This table holds calculated values for 6 sheets that contain aluminium. It gives their layer spacing, energy above the bulk and band gap. LDA in CP2K was used.

```
crystal      form  layer spacing (Å)  energy above the bulk (J/m²)  band gap (eV)
Al2TeSe  3 layers               8.28                           0.1            1.2
AlClO    2 layers               7.62                           0.2            5.9
Al2SeS   2 layers               7.93                           0.2            1.6
AlSe     3 layers               5.35                           0.2            1.3
AlBiS3   3 layers               9.22                           0.3            0.0
MgAl2H8  3 layers               5.70                           0.4            4.1
```

In this table, the layer spacing does not follow the energy above the bulk in any clear way. Split the table into the 3 crystals that contain selenium and the rest. The mean energy above the bulk is 0.2 J/m² for the first group and 0.3 J/m² for the second. The energy above the bulk is highest for MgAl2H8 (0.4 J/m²) and lowest for Al2TeSe (0.1 J/m²).